Calculations with PBEsol in the unnamed code were carried out for 9 point defects in crystals that contain gallium. The table gives the resulting distance to the site's neighbours and density of states near the Fermi level.

| crystal | crystal structure | defect | mean distance to neighbours (Å) | DOS within 0.4 eV of the Fermi level (states/eV per atom) |
|---|---|---|---|---|
| Ti2GaN | P6_3/mmc | 25% C | 2.078 | 0.4 |
| Al5GaAs3N3 | P3m1 | Se-doped, cell of 48 atoms | 2.464 | 0.1 |
| HfGaNi | P-62m | Li-doped, cell of 27 atoms | 2.567 | 0.5 |
| GaBi | zinc blende | Sn-doped, cell of 32 atoms | 2.628 | 0.2 |
| Ga5Pd | I4/mcm | Pb-doped, cell of 24 atoms | 2.675 | 0.3 |
| Ti10Ga6C | P-31m | Ge-doped, cell of 51 atoms | 2.811 | 0.9 |
| Ba3Al3Ga2 | P6_3/mmc | In-doped, cell of 32 atoms | 2.843 | 0.5 |
| ThGaIr | P-62m | Ag-doped, cell of 27 atoms | 2.975 | 0.6 |
| Th2Ga | I4/mcm | Si-doped, cell of 24 atoms | 3.069 | 1.0 |

At the two ends of the range in distance to the site's neighbours are Ti2GaN with 25% C, with 2.078 Å, and Si-doped Th2Ga, with 3.069 Å. There is a general tendency for the distance to the site's neighbours to be larger in crystals with a higher density of states near the Fermi level. Not every pair follows the trend, however. Ti2GaN with 25% C has a higher density of states near the Fermi level than Sn-doped GaBi, with 0.4 states/eV per atom compared with 0.2 states/eV per atom, but its distance to the site's neighbours of 2.078 Å is smaller than the 2.628 Å of Sn-doped GaBi.